**Mean nearest-neighbour distance and minimum direct gap for crystals that contain bromine**

This table collects 8 crystals that contain bromine together with their mean nearest-neighbour distance and minimum direct gap. The values come from calculations with PW91, run in VASP. The mean atomic mass is worked out from the formula, not from the calculations.

```
crystal,mean nearest-neighbour distance (Å),minimum direct gap (eV),mean atomic mass (u)
Li5BrCl4 (I4/mmm),2.5365,5.84,25.64
Na3LiBr4 (P-43m),2.6890,4.29,49.44
NaBr (rock salt),3.0100,4.10,51.45
SrBr2 (fluorite),3.2253,4.52,82.48
NaAuBr3 (C2/m),2.5783,0.40,91.93
RbAuBr3 (C2/m),2.6905,0.80,104.43
CsGeI2Br (Pmmm),3.1488,1.88,107.85
Cs4PbBr6 (R-3c),3.3033,3.90,110.75
```

Of all the crystals in the table, Cs4PbBr6 has the largest mean nearest-neighbour distance, 3.3033 Å, and Li5BrCl4 has the smallest, 2.5365 Å. As a general tendency, the mean atomic mass is higher where the mean nearest-neighbour distance is larger. NaBr and NaAuBr3 go against this. With 3.0100 Å, NaBr has the larger mean nearest-neighbour distance (for NaAuBr3 it is 2.5783 Å), but the mean atomic mass of NaBr, 51.45 u, is lower than that of NaAuBr3, 91.93 u.